The table below lists degree of spin polarisation near the Fermi level and volume per atom for 7 crystals of four elements. These are calculated values, obtained with PBEsol using VASP.

```
crystal,degree of spin polarisation (%),volume per atom (Å³)
Mn6ZnInC2 (P4/mmm),40,11.17
Co3Sn2SeO (R3m),64,14.59
Li2CoCuO4 (I-4m2),45,8.16
Ti3V3Si2Ge (P-62m),40,14.34
Co3W3SiGe2 (P-62m),20,12.88
MnAl2FeSn2 (P-4m2),56,16.57
Mn2CdPdSb2 (R3m),39,21.40
```

Mn2CdPdSb2 has the largest volume per atom, at 21.40 Å³, while Li2CoCuO4 has the smallest, at 8.16 Å³. The volume per atom does not say much about the degree of spin polarisation near the Fermi level here. The two do not follow any clear pattern.

Compare Co3Sn2SeO with Ti3V3Si2Ge: the volume per atom is 14.59 Å³ versus 14.34 Å³, nearly equal, but the degree of spin polarisation near the Fermi level is 64 % versus 40 %. If you take only the 3 crystals that contain cobalt, their mean volume per atom is 11.88 Å³. For the others it is 15.87 Å³.